**Crystals that contain lutetium compared by formation energy and volume per atom**

Calculated values of formation energy and volume per atom for 7 crystals that contain lutetium follow. All runs used SevenNet-l3i5+D3(BJ) in SevenNet 0.13.0.

```
crystal    structure  formation energy (eV/atom)  volume per atom (Å³)
LuYTa2O8          C2                       -3.32                  12.1
La2LuAlO6     P4/mmm                       -3.31                  12.9
LuScAl2O6      P-3m1                       -3.37                  10.8
LuAlO3          P3m1                       -3.19                  11.6
Lu2O3          P-3m1                       -3.72                  12.4
Li2LuBiS4       C2/m                       -1.43                  19.6
LuScO3          R-3c                       -3.47                  13.1
```

The formation energy does not follow the volume per atom in any clear way here. Li2LuBiS4 has the largest volume per atom in the table (19.6 Å³), and LuScAl2O6 has the smallest (10.8 Å³). Averaged over the 3 crystals that contain aluminium, the volume per atom is 11.8 Å³. The remaining crystals average 14.3 Å³. That a crystal appears here does not mean it can be made. Some exist only on paper, and these calculations do not decide the question.